For 10 indium-doped crystals, the substitution energy and density of states near the Fermi level were calculated with r2SCAN, using VASP, and are listed below.

| crystal | crystal structure | defect | substitution energy (eV) | DOS within 0.4 eV of the Fermi level (states/eV per atom) |
|---|---|---|---|---|
| HfNi2Si2 | I4/mmm | In-doped, cell of 25 atoms | 2.544 | 0.54 |
| RuSi | CsCl type | In-doped, cell of 32 atoms | 1.850 | 0.14 |
| TaAl3 | I4/mmm | In-doped, cell of 36 atoms | 1.105 | 0.17 |
| PtTe2 | CdI2 type | In-doped, cell of 27 atoms | 0.923 | 0.36 |
| LaSi2 | I4_1/amd | In-doped, cell of 30 atoms | 0.445 | 0.44 |
| SrAl2GaSi | P-3m1 | In-doped, cell of 40 atoms | 0.372 | 0.29 |
| Si3Ge3Sn2C2 | Cm | In-doped, cell of 30 atoms | −0.172 | 0.09 |
| Si3Pb | P-4m2 | In-doped, cell of 32 atoms | −0.213 | 0.18 |
| Si3Ge2SnC2 | P3m1 | In-doped, cell of 32 atoms | −0.494 | 0.10 |
| IrO2 | Pa-3 | In-doped, cell of 24 atoms | −1.575 | 0.59 |

In this set, the substitution energy does not follow the density of states near the Fermi level in any clear way. The density of states near the Fermi level is highest for In-doped IrO2, at 0.59 states/eV per atom, and lowest for In-doped Si3Ge3Sn2C2, at 0.09 states/eV per atom.